The following table collects band gap and surface energy for 8 films that contain sulfur. These are calculated values, obtained with PBEsol using the unnamed plane-wave code.

| crystal | crystal structure | film | band gap (eV) | surface energy (J/m²) |
|---|---|---|---|---|
| Al2In2S5O(100) | C2 | 9.1 Å | 0.945 | 0.51 |
| Zn5TeSe2S2(100) | Imm2 | 4.0 Å | 1.835 | 0.34 |
| SnSb2Te2S2(10-11) | R-3m | 3.5 Å | 0.000 | 0.42 |
| CuSbS2(100) | Pnma | 12.0 Å | 0.258 | 0.47 |
| Sc3S2(11-20) | R-3m | 7.1 Å | 0.000 | 1.26 |
| Zn4TeSe2S(11-20) | P3m1 | 4.0 Å | 2.838 | 0.27 |
| CdSO4(100) | Pmn2_1 | 6.5 Å | 3.049 | 0.38 |
| Zn4SeS3(11-20) | P3m1 | 7.7 Å | 2.537 | 0.42 |

Among the crystals in the table, Sc3S2(11-20) has the highest surface energy (1.26 J/m²), and Zn4TeSe2S(11-20) has the lowest surface energy (0.27 J/m²). Crystals with a larger band gap tend to have a lower surface energy. We should not read too much into this tendency. For Al2In2S5O(100) the band gap is 0.945 eV and for SnSb2Te2S2(10-11) it is 0.000 eV, so Al2In2S5O(100) has the larger band gap. Its surface energy, however, is higher, at 0.51 J/m² against 0.42 J/m². The mean surface energy is 0.34 J/m² for the 3 crystals that contain selenium, and 0.61 J/m² for those that do not.